For 13 crystals that contain selenium, the band gaps were calculated with optB88-vdW using VASP, and the results are collected in the following table. Before these calculations, all structures were relaxed with r2SCAN. Derived from the formula alone, the mean atomic mass is not a calculated result.

| crystal | mean atomic mass (u) | band gap (eV) |
|---|---|---|
| MgHg4Se5 (I-4m2) | 122.15 | 0.0 |
| Cd4HgTe3Se2 (R3m) | 119.10 | 0.0 |
| PdPt3Se8 (R-3) | 110.29 | 0.0 |
| Zn5PbSe6 (P3m1) | 83.99 | 0.5 |
| Cd6SeS5 (Cm) | 76.14 | 0.8 |
| Mg2HgSe2S (Cmc2_1) | 73.20 | 1.5 |
| ZnSe (rock salt) | 72.18 | 0.0 |
| LiSbSe2 (P4/mmm) | 71.66 | 0.0 |
| Zn5TeSeS3 (R3m) | 62.97 | 0.2 |
| Al2CuAsSe2 (I-4m2) | 58.40 | 0.8 |
| Li2In2SeS3 (C2) | 52.33 | 2.0 |
| Al2CuPSe2 (I-4m2) | 51.07 | 1.1 |
| K3NaSe2O6 (P-3) | 32.85 | 4.4 |

In most cases, a crystal with a larger band gap has a lower mean atomic mass. Compared with LiSbSe2, Zn5PbSe6 has the larger band gap (0.5 eV against 0.0 eV). Even so, its mean atomic mass is higher: 83.99 u against 71.66 u. In the comparison of Mg2HgSe2S with Zn5TeSeS3, the tendency is broken once more. Here Mg2HgSe2S has the larger band gap of the two, at 1.5 eV against 0.2 eV, whereas its mean atomic mass of 73.20 u is higher than the 62.97 u of Zn5TeSeS3.